The table lists maximum atomic spin moment and band gap on the k-point mesh for 21 crystals that contain germanium, calculated at the r2SCAN level with VASP 6.6.1. Structures were relaxed beforehand with PBE+U. Gaps under 0.1 eV are given as zero. The mean atomic mass is not a calculated result but follows from the formula.

| crystal | mean atomic mass (u) | max. spin moment of an atom (μB) | gap on the k-point mesh (eV) |
|---|---|---|---|
| Mn2CdGeO5 (P4/nmm) | 41.66 | 4.55 | 0.9 |
| MnNi3Ge2O8 (Pmc2_1) | 36.02 | 4.53 | 1.4 |
| Mn3Ge2O8 (P2_1/c) | 33.70 | 4.50 | 0.7 |
| MnCo3Ge2O8 (Imma) | 36.07 | 4.50 | 0.6 |
| MnTl2Ge2O6 (Fdd2) | 64.09 | 4.45 | 2.1 |
| YFeGe2O7 (C2/m) | 36.55 | 4.16 | 2.0 |
| FeAgGeO4 (P6_222) | 42.91 | 4.05 | 1.7 |
| BaFe2Ge2O8 (P-3c1) | 40.17 | 4.04 | 2.6 |
| FeCuGe2O6 (C222) | 36.06 | 3.98 | 0.7 |
| Fe6PtGe2O9 (I-42m) | 45.52 | 3.74 | 0.0 |
| Rb2Fe3GeF12 (C2/m) | 35.50 | 3.70 | 0.8 |
| FeGeO3 (C2/c) | 35.29 | 3.66 | 0.0 |
| GeFe2O4 (I4_1/amd) | 35.47 | 3.63 | 0.2 |
| RbCoGe3O8 (C2) | 37.71 | 3.00 | 0.9 |
| CoCuGeO4 (Imma) | 37.02 | 2.82 | 0.0 |
| CrCu2GeO5 (P4/nmm) | 36.86 | 2.81 | 0.0 |
| CaMnGe2O7 (Ama2) | 32.02 | 2.56 | 1.1 |
| CrAg2GeO5 (P4/nmm) | 46.71 | 2.45 | 0.0 |
| VCuGe2O6 (C2/c) | 35.57 | 2.06 | 0.3 |
| CsVGeO4 (Pnma) | 45.78 | 1.81 | 1.3 |
| SrNiGe2O6 (C2/c) | 38.76 | 1.71 | 2.6 |

Sorting by maximum atomic spin moment reveals no consistent pattern in the band gap on the k-point mesh. Averaged over the 4 crystals that contain copper, the band gap on the k-point mesh is 0.2 eV. The remaining crystals average 1.1 eV. Similar maximum atomic spin moment (4.50 μB for MnCo3Ge2O8, 4.45 μB for MnTl2Ge2O6) does not imply similar band gap on the k-point mesh here: 0.6 eV against 2.1 eV.